### Results for crystals of the Cu3Au type: longitudinal speed of sound and lattice parameter a

This table gives calculated values, not measured ones: the longitudinal speed of sound and lattice parameter a of 11 crystals of the Cu3Au type, obtained with PBEsol in Quantum ESPRESSO 7.5.

```
crystal  longitudinal speed of sound (km/s)   a (Å)
SnPb3                                  2.52  4.8800
CaLa3                                  2.94  5.2106
NiAu3                                  3.61  3.9466
Au3Rh                                  3.68  4.0050
Pt3Ir                                  4.59  3.8919
Pt3Rh                                  4.66  3.8802
ZrIr3                                  5.34  3.9321
VIr3                                   5.95  3.7941
Al3Rh                                  6.33  3.8415
Rh3Ru                                  6.68  3.7774
NbCo3                                  6.90  3.5857
```

NbCo3 marks the lower end of the lattice parameter a values with 3.5857 Å, and CaLa3 the upper end with 5.2106 Å. A larger lattice parameter a tends to go with a lower longitudinal speed of sound in this table. The tendency does not hold between CaLa3 and SnPb3: the lattice parameter a is 5.2106 Å for CaLa3 and 4.8800 Å for SnPb3, but the longitudinal speed of sound is 2.94 km/s for CaLa3 and 2.52 km/s for SnPb3, so CaLa3 has the higher longitudinal speed of sound.